Shear modulus and Grüneisen parameter of crystals of two elements

This table holds shear modulus and Grüneisen parameter for 11 crystals of two elements. The calculations used PBEsol as implemented in VASP.

\begin{tabular}{lrrr}
\hline
crystal & structure & shear modulus (GPa) & Grüneisen parameter at 300 K \\
\hline
NiRh3 & P-6m2 & 106 & 2.2 \\
Ti3Al & Cu3Au type & 71 & 1.4 \\
Nb2Mo & I4/mmm & 65 & 1.7 \\
NbV3 & Fm-3m & 29 & 1.6 \\
Ir3Ru & Cu3Au type & 252 & 2.4 \\
ZrSi2 & Cmcm & 103 & 1.4 \\
PtW & Pmma & 164 & 2.3 \\
Cu3Pd & Cu3Au type & 58 & 2.1 \\
ZrNi & Cmcm & 35 & 1.5 \\
LaY & P4/mmm & 21 & 0.7 \\
AlOs & CsCl type & 130 & 2.0 \\
\hline
\end{tabular}

A larger Grüneisen parameter tends to go with a higher shear modulus. Not all crystals follow this. Cu3Pd has a larger Grüneisen parameter than ZrSi2, 2.1 against 1.4. Its shear modulus, 58 GPa, is still lower than the 103 GPa of ZrSi2. Across the table, the shear modulus ranges from 21 GPa for LaY to 252 GPa for Ir3Ru.